### Point defects in crystals that contain copper compared by density of states near the Fermi level, change in volume per atom and distance to the site's neighbours

We calculated the density of states near the Fermi level, change in volume per atom and distance to the site's neighbours of 10 point defects in crystals that contain copper with HSE06, running the calculations in the unnamed code. The table gathers the results.

| crystal | crystal structure | defect | DOS within 0.4 eV of the Fermi level (states/eV per atom) | change in volume (%) | mean distance to neighbours (Å) |
|---|---|---|---|---|---|
| YMgCu | P-62m | 11.1% Lu | 0.70 | −0.434 | 3.179 |
| CuAu | P4/mmm | Cd-doped, cell of 32 atoms | 0.24 | 0.601 | 2.791 |
| AlCu | C2/m | 10% Hg | 0.19 | 2.548 | 2.773 |
| CuPt7 | Fm-3m | Zn-doped, cell of 32 atoms | 0.84 | 0.276 | 2.759 |
| Cu3Ge | P6_3/mmc | Ni-doped, cell of 24 atoms | 0.24 | −0.865 | 2.596 |
| Cu3Pt | Cu3Au type | Ni-doped, cell of 32 atoms | 0.29 | −1.099 | 2.575 |
| Cu3AsSe4 | I-42m | Cl-doped, cell of 32 atoms | 0.23 | 0.326 | 2.553 |
| Cu2GeSe3 | Imm2 | Sb-doped, cell of 30 atoms | 0.13 | 1.394 | 2.530 |
| Cu2GeSe2S | Imm2 | Ga-doped, cell of 30 atoms | 0.14 | −0.355 | 2.390 |
| Ca2CuO3 | Immm | Li-doped, cell of 30 atoms | 0.10 | −0.759 | 1.969 |

Of all the crystals listed, Zn-doped CuPt7 has the highest density of states near the Fermi level and Li-doped Ca2CuO3 the lowest density of states near the Fermi level, with 0.84 states/eV per atom and 0.10 states/eV per atom. A crystal with a larger distance to the site's neighbours will, more often than not, also have a higher density of states near the Fermi level. Not every pair follows this rule. AlCu with 10% Hg has a larger distance to the site's neighbours than Ni-doped Cu3Pt (2.773 Å against 2.575 Å), yet its density of states near the Fermi level is lower: 0.19 states/eV per atom against 0.29 states/eV per atom. A second case worth looking at involves Cd-doped CuAu and Zn-doped CuPt7. Here Cd-doped CuAu has the larger distance to the site's neighbours, with 2.791 Å against 2.759 Å for Zn-doped CuPt7. Its density of states near the Fermi level, however, is lower, at 0.24 states/eV per atom compared with 0.84 states/eV per atom for Zn-doped CuPt7. Compare AlCu with 10% Hg and Zn-doped CuPt7. Their distance to the site's neighbours is almost identical (2.773 Å and 2.759 Å), while their density of states near the Fermi level differs clearly (0.19 states/eV per atom and 0.84 states/eV per atom).